**Longitudinal speed of sound and mean nearest-neighbour distance across crystals that contain aluminium**

Here are 16 crystals that contain aluminium with their longitudinal speed of sound and mean nearest-neighbour distance. These values come from PET-OMAD-S calculations run in UPET. The mean atomic mass isn't a calculated result. It follows directly from the chemical formula.

```json
[
  {"crystal": "Sc5AlN6", "structure": "P31m", "mean atomic mass (u)": 28, "longitudinal speed of sound (km/s)": 8.5, "mean nearest-neighbour distance (Å)": 2.05},
  {"crystal": "GaAlN2", "structure": "Pmn2_1", "mean atomic mass (u)": 31, "longitudinal speed of sound (km/s)": 8.4, "mean nearest-neighbour distance (Å)": 1.91},
  {"crystal": "Al2CS", "structure": "P3m1", "mean atomic mass (u)": 25, "longitudinal speed of sound (km/s)": 8.2, "mean nearest-neighbour distance (Å)": 2.04},
  {"crystal": "Ga3AlN4", "structure": "P3m1", "mean atomic mass (u)": 37, "longitudinal speed of sound (km/s)": 7.7, "mean nearest-neighbour distance (Å)": 1.93},
  {"crystal": "Al2B4Sb2AsP3", "structure": "Cm", "mean atomic mass (u)": 42, "longitudinal speed of sound (km/s)": 6.6, "mean nearest-neighbour distance (Å)": 2.11},
  {"crystal": "Sc2Al3Ga", "structure": "R-3m", "mean atomic mass (u)": 40, "longitudinal speed of sound (km/s)": 6.6, "mean nearest-neighbour distance (Å)": 2.79},
  {"crystal": "Al2Ga4As3P2N", "structure": "C2", "mean atomic mass (u)": 53, "longitudinal speed of sound (km/s)": 5.6, "mean nearest-neighbour distance (Å)": 2.22},
  {"crystal": "Al3In3AsP5", "structure": "Cm", "mean atomic mass (u)": 55, "longitudinal speed of sound (km/s)": 5.4, "mean nearest-neighbour distance (Å)": 2.42},
  {"crystal": "AlCdPS", "structure": "R3m", "mean atomic mass (u)": 51, "longitudinal speed of sound (km/s)": 5.4, "mean nearest-neighbour distance (Å)": 2.36},
  {"crystal": "AlIn4AsP4", "structure": "R3m", "mean atomic mass (u)": 69, "longitudinal speed of sound (km/s)": 4.8, "mean nearest-neighbour distance (Å)": 2.50},
  {"crystal": "AlInSbN", "structure": "R3m", "mean atomic mass (u)": 69, "longitudinal speed of sound (km/s)": 4.3, "mean nearest-neighbour distance (Å)": 2.15},
  {"crystal": "AlGa3Sb3P", "structure": "Pm", "mean atomic mass (u)": 79, "longitudinal speed of sound (km/s)": 4.3, "mean nearest-neighbour distance (Å)": 2.51},
  {"crystal": "Al2InPt", "structure": "P-3m1", "mean atomic mass (u)": 91, "longitudinal speed of sound (km/s)": 3.9, "mean nearest-neighbour distance (Å)": 2.57},
  {"crystal": "AlGaIn2Sb4", "structure": "P3m1", "mean atomic mass (u)": 102, "longitudinal speed of sound (km/s)": 3.7, "mean nearest-neighbour distance (Å)": 2.70},
  {"crystal": "RbLaAl2As2", "structure": "Pm", "mean atomic mass (u)": 71, "longitudinal speed of sound (km/s)": 3.5, "mean nearest-neighbour distance (Å)": 2.76},
  {"crystal": "AlInSe2", "structure": "C2/c", "mean atomic mass (u)": 75, "longitudinal speed of sound (km/s)": 2.8, "mean nearest-neighbour distance (Å)": 2.59}
]
```

On the whole, mean atomic mass and longitudinal speed of sound move in opposite directions here. Where the mean atomic mass is higher, the longitudinal speed of sound is usually lower. Compare AlGa3Sb3P with RbLaAl2As2. Although AlGa3Sb3P has the higher mean atomic mass, 79 u against 71 u, its longitudinal speed of sound of 4.3 km/s is higher than that of RbLaAl2As2, 3.5 km/s. Another exception: Al2InPt has a higher mean atomic mass than AlInSe2 (91 u against 75 u), but its longitudinal speed of sound is higher, 3.9 km/s compared with 2.8 km/s. Among the 6 crystals that contain indium, the mean longitudinal speed of sound is 4.2 km/s. The remaining crystals give 6.5 km/s.